This table holds volume per atom, density and formation energy for 14 crystals that contain phosphorus. The calculations used r2SCAN as implemented in the unnamed code. The mean atomic mass was not computed. It is taken from each formula.

| crystal | structure | volume per atom (Å³) | density (g/cm³) | mean atomic mass (u) | formation energy (eV/atom) |
|---|---|---|---|---|---|
| In2SbP | P3m1 | 30.312 | 5.237 | 95.6 | −0.247 |
| Pb4Bi2PN | Amm2 | 27.185 | 9.863 | 161.5 | 0.279 |
| Al4In2BiAs4P | P3m1 | 25.520 | 4.757 | 73.1 | −0.409 |
| AlGaInP3 | C222_1 | 22.073 | 3.817 | 50.7 | −0.529 |
| Al3Ga2InP6 | P31m | 21.229 | 3.396 | 43.4 | −0.600 |
| Cu3PS4 | Pmn2_1 | 17.142 | 4.236 | 43.7 | −0.391 |
| Nb3AsP2 | C2 | 16.497 | 6.972 | 69.3 | −0.997 |
| LiCu2P2 | I4/mmm | 14.121 | 4.609 | 39.2 | −0.386 |
| GaRh5P | P4/mmm | 13.930 | 10.477 | 87.9 | −0.460 |
| Al6AsPN4 | P3m1 | 13.537 | 3.310 | 27.0 | −0.955 |
| VP | NiAs type | 13.283 | 5.120 | 41.0 | −0.889 |
| TiP2O7 | P2_1 | 13.098 | 2.812 | 22.2 | −2.683 |
| Ca2PN3 | Cmce | 12.526 | 3.384 | 25.5 | −1.330 |
| Al6PN5 | P3m1 | 11.730 | 3.101 | 21.9 | −1.287 |

A higher formation energy tends to go with a larger volume per atom. Not all crystals follow this. LiCu2P2 has a higher formation energy than AlGaInP3, −0.386 eV/atom against −0.529 eV/atom. Its volume per atom, 14.121 Å³, is still smaller than the 22.073 Å³ of AlGaInP3. Of all crystals here, Pb4Bi2PN has the highest formation energy (0.279 eV/atom) and TiP2O7 the lowest formation energy (−2.683 eV/atom).